Using MACE with MACE-MPA-0, we computed the elastic constant C12, density, minimum optical phonon frequency and volume per atom of 16 crystals of three elements. The table summarizes the results.

| crystal | C12 (GPa) | density (g/cm³) | min. optical phonon at Γ (cm⁻¹) | volume per atom (Å³) |
|---|---|---|---|---|
| Co3Ni3Ru2 (P4mm) | 161.9 | 9.81 | 120.7 | 11.75 |
| CdSnN2 (R3m) | 97.3 | 6.61 | 67.9 | 16.27 |
| AlGaS3 (R-3) | 79.8 | 3.51 | 68.7 | 18.26 |
| HfSi5N8 (R-3m) | 135.4 | 5.50 | 117.7 | 9.30 |
| Cs4TlCl5 (I4) | 8.4 | 3.58 | 31.8 | 42.32 |
| GaInS2 (R3m) | 70.8 | 4.56 | 35.1 | 22.64 |
| CdSnP2 (R3m) | 51.5 | 4.59 | 52.1 | 26.50 |
| Zn3PbS4 (R3m) | 52.6 | 4.75 | 13.7 | 23.23 |
| Al2GaCu2 (P3m1) | 85.5 | 5.56 | 92.2 | 14.97 |
| Zn4SnO5 (R3m) | 108.8 | 5.66 | 25.1 | 13.49 |
| Be3PbO4 (P-62c) | 114.6 | 5.77 | 33.4 | 10.73 |
| VMoB2 (I4_1md) | 204.8 | 7.21 | 133.8 | 9.70 |
| Ti2MnCo (P4/mmm) | 105.7 | 6.69 | 156.2 | 13.00 |
| Sc2PtIr (P4/mmm) | 129.2 | 11.44 | 80.8 | 17.32 |
| Si3PbC4 (P3m1) | 106.2 | 5.68 | 91.5 | 12.41 |
| Ta2RuN3 (P3) | 846.6 | 12.71 | 11.3 | 11.00 |

In this set, the elastic constant C12 is highest for Ta2RuN3 (846.6 GPa) and lowest for Cs4TlCl5 (8.4 GPa). On the whole, entries whose elastic constant C12 is higher show a smaller volume per atom. Sc2PtIr runs against this trend: its elastic constant C12 is higher than that of Ti2MnCo (129.2 GPa against 105.7 GPa), yet its volume per atom, at 17.32 Å³, is larger than the 13.00 Å³ of Ti2MnCo.